# Table of density of states near the Fermi level and Fermi velocity for crystals that contain zinc

This log entry collects the density of states near the Fermi level and Fermi velocity of 7 crystals that contain zinc, calculated at the PBE+SOC level in Elk 10.4.9. For the structures, a prior PBEsol relaxation was used. For reference, the mean atomic mass is read off the formula rather than calculated.

```
crystal  structure  DOS within 0.2 eV of the Fermi level (states/eV per atom)  mean Fermi velocity (×10⁵ m/s)  mean atomic mass (u)
YZn      CsCl type                                                      1.151                             2.9                    77
MnZn     CsCl type                                                      0.488                             3.1                    60
ScZn2Au    Heusler                                                      0.306                             6.2                    93
Li3Zn        Fm-3m                                                      0.458                             7.4                    22
ZnAl          Cmmm                                                      0.368                            13.4                    46
Zn2CuAu    Heusler                                                      0.235                            13.4                    98
Zn2AgAu    Heusler                                                      0.233                            14.0                   109
```

There is a general tendency for a higher Fermi velocity to come with a lower density of states near the Fermi level. Not every pair follows the tendency. The Fermi velocity of Li3Zn is higher than that of ScZn2Au (7.4 ×10⁵ m/s versus 6.2 ×10⁵ m/s), while its density of states near the Fermi level of 0.458 states/eV per atom is higher than the 0.306 states/eV per atom of ScZn2Au. Of all entries, Zn2AgAu comes out with the highest Fermi velocity (14.0 ×10⁵ m/s) and YZn with the lowest Fermi velocity (2.9 ×10⁵ m/s).